For 12 point defects in crystals that contain antimony, the maximum shift of a host atom, defect formation energy and outward shift of the neighbours listed here were obtained from calculations with PBE, carried out in the unnamed code.

```
crystal      crystal structure                                                                                                 defect  max. shift of a host atom (Å)  defect formation energy (eV)  mean outward shift of neighbours (Å)
GdYSb2                    R-3m                                                                            Y vacancy, cell of 27 atoms                            0.0                          4.81                                -0.014
TiCoSb            half-Heusler                                                                           Co vacancy, cell of 23 atoms                            0.0                          2.22                                -0.037
In4Sb3As                 P-43m                                                                    As-on-In antisite, cell of 32 atoms                            0.1                          1.20                                -0.048
TaNb3Sb4                  Pmm2                                                                           Ta vacancy, cell of 31 atoms                            0.1                          1.04                                -0.109
Ga3InSb2As2               P3m1  Sb-on-As antisite (next to 3 Ga and 1 In), +1.6% biaxial strain in the (0001) plane, cell of 32 atoms                            0.2                          0.12                                 0.118
Ga2SbAs                  P-4m2                                                                    Ga-on-Sb antisite, cell of 32 atoms                            0.2                          1.17                                -0.143
FeSbO4                   I-4m2                                                    O vacancy (next to 2 Fe and 1 Sb), cell of 35 atoms                            0.2                          2.60                                 0.084
PtSb2                     Pa-3                                                                    Sb-on-Pt antisite, cell of 48 atoms                            0.2                          1.16                                 0.210
Ga2In2Sb3As                R3m                                                   Ga vacancy (next to 1 As and 3 Sb), cell of 31 atoms                            0.3                          2.35                                -0.240
GeSnSb2Te5                  Cm                                                             Sb vacancy (site 1 of 2), cell of 35 atoms                            0.4                          1.02                                 0.138
Sr3LiSbO6                 R-3c                                                                           Sr vacancy, cell of 43 atoms                            0.6                          8.17                                 0.149
Bi2Sb2Te5Se                 Cm                                                   Bi vacancy (next to 2 Se and 4 Te), cell of 29 atoms                            0.7                          1.93                                 0.178
```

No clear relation between the defect formation energy and the outward shift of the neighbours can be discerned in this table. The highest defect formation energy in the table belongs to the Sr vacancy in Sr3LiSbO6 (8.17 eV). The lowest is that of the Sb-on-As antisite in Ga3InSb2As2 (0.12 eV). Although the defect formation energy of the Ga-on-Sb antisite in Ga2SbAs (1.17 eV) is close to that of the Sb-on-Pt antisite in PtSb2 (1.16 eV), their outward shifts of the neighbours differ markedly: -0.143 Å against 0.210 Å.

Defect energies are stated for neutral defects, with atoms exchanged with the pure elements.